With GPAW 26.7.0, the maximum gap near the Fermi level, maximum shift of a host atom and defect formation energy were computed at the PBEsol level for 10 point defects in crystals that contain strontium, which are collected in the following table.

```
crystal     crystal structure                                      defect  max. gap near the Fermi level (eV)  max. shift of a host atom (Å)  defect formation energy (eV)
BaSrZrGeO6              F-43m         Sr-on-Ba antisite, cell of 40 atoms                                 4.1                           0.03                          -0.2
Sr2H2BrCl                P4mm         Br-on-Cl antisite, cell of 24 atoms                                 3.6                           0.04                           0.4
Sr3CaHF7                 Amm2   F vacancy (site 2 of 5), cell of 23 atoms                                 2.9                           0.05                           6.6
SrTiO3       cubic perovskite                Sr vacancy, cell of 39 atoms                                 2.0                           0.08                           8.8
SrZn2P2                 P-3m1                Zn vacancy, cell of 29 atoms                                 0.7                           0.12                           2.5
SrWO4                  I4_1/a                 O vacancy, cell of 23 atoms                                 2.6                           0.25                           5.5
Sr2Si                    Pnma  Sr vacancy (3-fold site), cell of 23 atoms                                 0.5                           0.35                           2.5
SrLi4Se2I2             P4/mmm                Li vacancy, cell of 35 atoms                                 1.2                           0.90                           2.8
SrBi2Te4                    –         Bi vacancy, sheet, cell of 27 atoms                                 1.0                           0.97                           2.3
BaSrPI                    R3m            I interstitial, cell of 29 atoms                                 0.7                           3.77                           0.0
```

At the upper end of the range of maximum shift of a host atom lies the I interstitial in BaSrPI with 3.77 Å. At the lower end lies the Sr-on-Ba antisite in BaSrZrGeO6 with 0.03 Å. The maximum shift of a host atom and the maximum gap near the Fermi level largely run in opposite directions: the larger the maximum gap near the Fermi level, the smaller the maximum shift of a host atom in most cases.

An exception to this tendency is the Li vacancy in SrLi4Se2I2: its maximum gap near the Fermi level is larger than that of the Zn vacancy in SrZn2P2 (1.2 eV against 0.7 eV), yet its maximum shift of a host atom is larger (0.90 Å against 0.12 Å). An additional exception is observed when the Bi vacancy in SrBi2Te4 is compared with the Sr vacancy in Sr2Si. The maximum gap near the Fermi level of the Bi vacancy in SrBi2Te4 is larger (1.0 eV against 0.5 eV), whereas its maximum shift of a host atom (0.97 Å) is larger than that of the Sr vacancy in Sr2Si (0.35 Å).

Only neutral defects are included, and their energies are taken relative to the pure elements with which atoms are exchanged.